## Crystals of four elements, minimum direct gaps

Listed below are the minimum direct gaps of 11 crystals of four elements, as calculated with revTPSS in VASP 6.6.1. For the geometry, we used structures that had already been relaxed with PBE+D3(BJ). Unlike the other columns, the mean atomic mass is simply worked out from the formula.

| crystal | structure | minimum direct gap (eV) | mean atomic mass (u) |
|---|---|---|---|
| SrPbAsI | Pmm2 | 1.23 | 124 |
| WMoTe2Se2 | P3m1 | 1.20 | 115 |
| Bi2Sb2Te3S3 | C2/m | 0.16 | 114 |
| Sb3AsTe3Se3 | Cm | 0.29 | 106 |
| ScSb3Te3Se3 | Cm | 0.62 | 103 |
| Ga3In3Te2Se4 | Cm | 0.54 | 94 |
| Mo4Te2Se5S | Pm | 1.03 | 89 |
| WMo3Se4S4 | Pm | 1.17 | 76 |
| WMoSeS3 | P3m1 | 1.15 | 76 |
| Ga3InSe2S2 | P3m1 | 1.13 | 68 |
| Ga2In2SeS3 | P3m1 | 0.93 | 68 |

There is no clear connection between the mean atomic mass and the minimum direct gap of these crystals. If you take only the 3 crystals that contain antimony, the mean minimum direct gap is 0.36 eV, compared with 1.05 eV for the rest.